Computed band gap and effective hole mass of crystals that contain barium

Below are the band gap and effective hole mass of 10 crystals that contain barium. These were computed, not measured. We used LDA as run in VASP. The crystal structures had been relaxed with PBEsol before these calculations.

| crystal | band gap (eV) | hole mass (mₑ) |
|---|---|---|
| Ba2Hf2S3O3 (Fmmm) | 0.6 | 0.660 |
| BaLaBiI8 (C2) | 1.1 | 0.806 |
| Ba3In2O6 (I4/mmm) | 0.9 | 0.989 |
| BaZrAl2O6 (R32) | 3.1 | 1.045 |
| BaCl2 (P-62m) | 4.2 | 1.073 |
| BaSrZrTiO6 (Pmmm) | 2.2 | 1.234 |
| BaSrZr2O6 (Amm2) | 3.2 | 1.262 |
| Ba3Sc2O6 (I4/mmm) | 1.9 | 1.314 |
| BaZr2PbO6 (Amm2) | 3.4 | 1.605 |
| Ba3Sc2O5F2 (I4/mmm) | 3.9 | 1.880 |

Band gap and effective hole mass tended to rise together. A larger band gap usually came with a larger effective hole mass. The tendency failed for BaCl2 and Ba3Sc2O6. BaCl2 had a larger band gap (4.2 eV against 1.9 eV). But its effective hole mass of 1.073 mₑ was smaller than the 1.314 mₑ of Ba3Sc2O6.